# Calculated ionisation energy, minimum direct gap and electron affinity for films that contain iodine

Below are the ionisation energy, minimum direct gap and electron affinity of 18 films that contain iodine. All values were calculated with HSE06@PBE using GPAW 26.7.0. All geometries come from an earlier relaxation with PBEsol.

```
crystal,crystal structure,film,ionisation energy (eV),minimum direct gap (eV),electron affinity (eV)
BaSrPI(11-20),R3m,9.2 Å,3.7,1.96,1.74
In2Tl3I5(110),–,"15 Å, In at the surface",5.3,1.85,3.91
Cs3I2Br(110),P4/mmm,6.3 Å,5.8,4.59,1.21
BaIF(100),P4/nmm,9.2 Å,5.8,4.59,1.26
Cd2PI(11-20),R3m,6.5 Å,5.9,2.36,3.52
Cs2ZrI6(111),Fm-3m,20.0 Å,6.1,3.03,3.10
Sn2IF3(110),Cmcm,4.1 Å,6.1,3.72,2.57
Cs2RbI3(110),I4/mmm,15.1 Å,6.2,4.84,1.31
Cs2SnI4Br2(110),Imm2,6.6 Å,6.3,1.59,4.72
Rb2IBr(110),P4/mmm,7.1 Å,6.5,5.07,1.40
Li2HIO(001),Pnma,9.7 Å,6.5,4.78,1.70
Na3Li2I5(110),–,"11 Å, Li at the surface",6.6,4.13,2.45
LiI(001),rock salt,11.8 Å,6.6,5.26,1.41
Na3Li3I2Cl4(110),P2/m,6.9 Å,6.8,5.06,1.79
BiSI(010),Pnma,4.2 Å,6.9,3.03,3.88
KIO3(010),P2_1/m,9.6 Å,7.3,4.63,2.67
LiIO3(10-10),P6_3,9.4 Å,7.5,5.27,2.28
CaICl(111),–,"8 Å, I at the surface",7.7,5.79,2.15
```

None of the other crystals reaches the minimum direct gap of CaICl(111), which is 5.79 eV, and none goes below that of Cs2SnI4Br2(110), which is 1.59 eV. Where the ionisation energy is higher, the minimum direct gap is usually larger too. The trend does not hold for BiSI(010) compared with Cs2RbI3(110). With 6.9 eV against 6.2 eV, BiSI(010) has the higher ionisation energy, but its minimum direct gap of 3.03 eV is smaller than that of Cs2RbI3(110), which is 4.84 eV. With an ionisation energy of 5.8 eV for BaIF(100) and 5.9 eV for Cd2PI(11-20), the two are close, yet the minimum direct gap is 4.59 eV for BaIF(100) and 2.36 eV for Cd2PI(11-20).